Listed in this table are 9 point defects in crystals that contain niobium, together with their distance to the site's neighbours, change in volume per atom and gap between filled and empty levels. All values were calculated with HSE06 using the unnamed plane-wave code.

```
crystal    crystal structure                      defect  mean distance to neighbours (Å)  change in volume (%)  gap between filled and empty levels (eV)
Mg3Nb6O11              P-3m1   P-doped, cell of 40 atoms                            2.418                 2.977                                     0.000
LiNbO2              P6_3/mmc                    2.78% Se                            2.377                 2.430                                     2.366
Ba3Nb2O8                R-3m                     12.5% S                            2.328                11.273                                     5.052
NbInO4                  P2/c  Pb-doped, cell of 24 atoms                            2.293                 2.579                                     0.000
NbAlO4                  C2/m  Se-doped, cell of 48 atoms                            2.277                 3.120                                     3.638
HfNb3O6                  R-3   Y-doped, cell of 40 atoms                            2.215                 1.270                                     0.700
NbGaO4                  C2/m                    16.7% Zn                            2.133                 1.281                                     1.788
Nb2O5                   C2/c  Sb-doped, cell of 42 atoms                            1.982                −0.350                                     4.208
LiNb3O8                 Cmcm  Pt-doped, cell of 48 atoms                            1.979                −0.301                                     0.000
```

The change in volume per atom ranges from −0.350 % for Sb-doped Nb2O5 to 11.273 % for Ba3Nb2O8 with 12.5% S. In general, a larger distance to the site's neighbours is accompanied by a larger change in volume per atom, though the relation is not strict. An exception is found in LiNbO2 with 2.78% Se and Se-doped NbAlO4. The distance to the site's neighbours of LiNbO2 with 2.78% Se is larger (2.377 Å against 2.277 Å), but its change in volume per atom, at 2.430 %, is smaller than that of Se-doped NbAlO4, at 3.120 %.